**Films with (010) faces and their density of states near the Fermi level and work function**

This section reports the density of states near the Fermi level and work function of 14 films with (010) faces. The values were computed at the LDA level using GPAW. Before these calculations, all structures were relaxed with PBEsol.

```
crystal	crystal structure	film	DOS within 0.2 eV of the Fermi level (states/eV per atom)	work function (eV)
Fe3Co(010)	Cmmm	5.9 Å	1.04	4.40
WMo(010)	Cmmm	6.7 Å	0.91	5.01
TaWSi2Ge2(010)	Amm2	7.0 Å	0.67	4.59
TiSi2(010)	Fddd	6.1 Å	0.61	4.91
Pt3TeSe4S(010)	Cm	7.6 Å	0.52	5.22
TiNbSi4(010)	Amm2	7.0 Å	0.50	4.79
NiAs2(010)	Pnnm	8.6 Å	0.48	5.13
TiSiGe(010)	C2/c	16.7 Å	0.48	4.79
CaSn(010)	Cmcm	17.2 Å	0.48	2.78
SiC(010)	Cm	7.4 Å	0.36	5.15
NiPtSi2(010)	–	11 Å, Si at the surface	0.34	5.08
Cu3Pt(010)	C2/m	8.1 Å	0.33	4.96
PdPt5Ge3(010)	Amm2	17.6 Å	0.27	5.41
Si3Ge3PbC(010)	Cm	7.7 Å	0.27	4.00
```

The work function ranges from 2.78 eV for CaSn(010) to 5.41 eV for PdPt5Ge3(010). No clear trend connects the work function with the density of states near the Fermi level here. Averaged over the 4 crystals that contain platinum, the work function is 5.17 eV. The remaining crystals average 4.55 eV. WMo(010) and Cu3Pt(010) have nearly the same work function, at 5.01 eV and 4.96 eV. Their densities of states near the Fermi level, however, differ clearly: 0.91 states/eV per atom and 0.33 states/eV per atom.